**Computed minimum direct gaps of crystals of space group Pmmm**

The table lists 16 crystals of space group Pmmm with their minimum direct gaps, calculated with PBE in VASP. The formula alone fixes the mean atomic mass, so this column is not a calculated result.

```
crystal      mean atomic mass (u)  minimum direct gap (eV)
Rb3K3Ag2O2                     62                    0.186
Sr2Zr2Se3O3                    64                    0.825
Rb2SrSnIBr5                    90                    1.415
Rb3NaH4                        35                    2.389
Rb2Sr2I3Cl3                    83                    3.717
TiPb3F10                       61                    1.996
Sc3AlN4                        27                    0.316
Zr3GeO8                        40                    1.265
GeSn3O8                        46                    0.448
Hf3GeO8                        61                    1.474
Sr3HfF10                       45                    5.236
RbTl5BrCl5                    114                    2.633
Cs2Ge2I3Br3                   103                    0.550
Rb2Sn2I3Cl3                    90                    0.198
YScInN3                        48                    1.035
Pb2SeS                        131                    0.402
```

The minimum direct gap ranges from 0.186 eV for Rb3K3Ag2O2 to 5.236 eV for Sr3HfF10. In this table, the mean atomic mass and the minimum direct gap show no clear relation.